### Calculated Young's modulus and formation energy, crystals of space group P-6m2

For 13 crystals of space group P-6m2, the Young's modulus and formation energy were calculated with PBE in SIESTA and collected in the table below.

```
crystal   Young's modulus (GPa)  formation energy (eV/atom)
CdCu2Sn                   36.28                        0.16
Li6SeC                    48.53                       −0.26
Li6CS                     58.56                       −0.31
TiMoSi2                  203.01                       −0.36
Ti2PI                    127.44                       −0.69
Ti4P2IBr                 133.03                       −0.79
YGaN2                    128.19                       −0.89
Ti4TeSe3                 166.88                       −0.97
Tl3Br2Cl                  15.32                       −1.05
LaPtSb                    72.03                       −1.11
HfMoN2                   444.29                       −1.12
Sc2Te2Se                  44.80                       −1.22
CaZnO2                   100.44                       −2.12
```

The highest Young's modulus in the table belonged to HfMoN2 (444.29 GPa), the lowest to Tl3Br2Cl (15.32 GPa). In this set, the formation energy did not follow the Young's modulus in any clear way.